The table lists the surface energy and mean nearest-neighbour distance of 12 films with (0001) faces, which I calculated with MEAM in LAMMPS.

| crystal | crystal structure | film | surface energy (J/m²) | mean nearest-neighbour distance (Å) |
|---|---|---|---|---|
| Ag(0001) | hcp | 18.8 Å | 0.82 | 2.8582 |
| Cu(0001) | hcp | 16.5 Å | 1.15 | 2.5323 |
| CoCu2(0001) | P-3m1 | 6.3 Å | 1.24 | 2.5263 |
| Pd(0001) | hcp | 9.3 Å | 1.38 | 2.7405 |
| CoNi3(0001) | P6_3/mmc | 4.0 Å | 1.59 | 2.4141 |
| Ni(0001) | hcp | 6.1 Å | 1.60 | 2.4865 |
| MnFe2Ni9(0001) | P-3m1 | 12.1 Å | 1.82 | 2.4823 |
| Co(0001) | P6_3/mmc | 4.0 Å | 2.07 | 2.4097 |
| Ti(0001) | hcp | 18.3 Å | 2.14 | 2.8988 |
| Fe2Ni(0001) | CdI2 type | 4.8 Å | 2.28 | 2.3929 |
| Rh(0001) | hcp | 6.6 Å | 2.53 | 2.6818 |
| Ir(0001) | hcp | 20.0 Å | 2.75 | 2.7108 |

The mean nearest-neighbour distance and the surface energy do not appear to be related in any clear way here.